### Table of maximum zone-centre phonon frequency without LO shift and mean nearest-neighbour distance for crystals that contain oxygen

This table holds calculated maximum zone-centre phonon frequency without LO shift and mean nearest-neighbour distance for 9 crystals that contain oxygen. The method is r2SCAN, the program GPAW 26.7.0.

| crystal | max. phonon at Γ, no LO shift (cm⁻¹) | mean nearest-neighbour distance (Å) |
|---|---|---|
| MgO (zinc blende) | 508 | 1.98 |
| MgTiO3 (cubic perovskite) | 646 | 2.06 |
| CdO (rock salt) | 266 | 2.35 |
| ZnO (zinc blende) | 394 | 1.97 |
| BaO (rock salt) | 114 | 2.79 |
| ZrSO (half-Heusler) | 377 | 2.49 |
| ZnO (rock salt) | 229 | 2.13 |
| CaO (rock salt) | 290 | 2.40 |
| MgO (rock salt) | 399 | 2.11 |

Of all entries, MgTiO3 has the highest maximum zone-centre phonon frequency without LO shift (646 cm⁻¹) and BaO the lowest (114 cm⁻¹). The mean nearest-neighbour distance mostly falls as the maximum zone-centre phonon frequency without LO shift rises: a higher maximum zone-centre phonon frequency without LO shift tends to mean a smaller mean nearest-neighbour distance. Against this tendency, ZrSO has a higher maximum zone-centre phonon frequency without LO shift than ZnO (rock salt) (377 cm⁻¹ against 229 cm⁻¹) and yet a larger mean nearest-neighbour distance (2.49 Å against 2.13 Å). Averaged over the 3 crystals that contain magnesium, the maximum zone-centre phonon frequency without LO shift is 518 cm⁻¹, against 278 cm⁻¹ for the others.